Maximum shift of a host atom, maximum gap near the Fermi level and defect formation energy calculated for phosphorus vacancies

This memo collects calculated maximum shift of a host atom, maximum gap near the Fermi level and defect formation energy for 8 phosphorus vacancies. The calculations were run with PBEsol in Quantum ESPRESSO 7.5.

```
crystal,crystal structure,defect,max. shift of a host atom (Å),max. gap near the Fermi level (eV),defect formation energy (eV)
Li2TaPO6,R3,"P vacancy, cell of 39 atoms",1.19,3.748,15.53
Al2AsP,R3m,"P vacancy, +1.2% biaxial strain in the (0001) plane, cell of 27 atoms",0.58,0.986,4.23
GaAlP2,R3m,"P vacancy (next to 1 Al and 3 Ga), +4.5% biaxial strain in the (0001) plane, cell of 27 atoms",0.54,0.746,3.57
GaP,R-3m,"P vacancy, +0.75% biaxial strain in the (0001) plane, cell of 27 atoms",0.46,0.547,2.62
Al5GaP6,Pm,"P vacancy (site 6 of 6), cell of 23 atoms",0.42,0.516,3.91
InP,wurtzite,"P vacancy, cell of 35 atoms",0.32,0.493,2.38
AlInP2,P-4m2,"P vacancy (next to 4 In), −1% biaxial strain in the (001) plane, cell of 31 atoms",0.25,0.606,2.36
AlGaInP3,Imm2,"P vacancy (next to 2 Al and 2 Ga), cell of 29 atoms",0.23,0.788,3.81
```

The defect formation energy and the maximum gap near the Fermi level mostly move in the same direction. A crystal with a higher defect formation energy usually also has a larger maximum gap near the Fermi level. One exception: the P vacancy in Al5GaP6 has a higher defect formation energy than the P vacancy in GaAlP2 (3.91 eV against 3.57 eV), while the maximum gap near the Fermi level of the P vacancy in Al5GaP6 is smaller (0.516 eV against 0.746 eV). Of the crystals in the table, the P vacancy in Li2TaPO6 has the highest defect formation energy, at 15.53 eV, and the P vacancy in AlInP2 has the lowest, at 2.36 eV. All defects considered here are neutral. Their energies refer to atoms exchanged with the pure elements.